For 9 crystals of three elements, we compute the maximum zone-centre phonon frequency without LO shift and formation energy with r2SCAN, using VASP 6.6.1, and collect the results in the table below.

\begin{tabular}{lrr}
\hline
crystal & max. phonon at Γ, no LO shift (cm⁻¹) & formation energy (eV/atom) \\
\hline
Ge2TeSe (P4/mmm) & 90.25 & -0.0328 \\
CsHg4As3 (P4/mmm) & 130.97 & -0.0301 \\
TlAgSe2 (I-42d) & 174.67 & -0.2500 \\
Pb4Se3S (P-6m2) & 176.66 & -0.5548 \\
Al2SbP (P3m1) & 417.63 & -0.4012 \\
AlInP2 (R3m) & 423.78 & -0.5260 \\
SrZrO3 (cubic perovskite) & 565.53 & -3.5966 \\
BeHgS2 (R3m) & 589.05 & -0.5615 \\
SrHfN2 (R-3m) & 618.72 & -1.6691 \\
\hline
\end{tabular}

The formation energy ranges from -3.5966 eV/atom for SrZrO3 up to -0.0301 eV/atom for CsHg4As3. The maximum zone-centre phonon frequency without LO shift and the formation energy mostly move in opposite directions: a higher maximum zone-centre phonon frequency without LO shift usually comes with a lower formation energy. Compared with Ge2TeSe, CsHg4As3 goes against the trend. It has a higher maximum zone-centre phonon frequency without LO shift, 130.97 cm⁻¹ instead of 90.25 cm⁻¹, and still its formation energy of -0.0301 eV/atom is higher than the -0.0328 eV/atom of Ge2TeSe.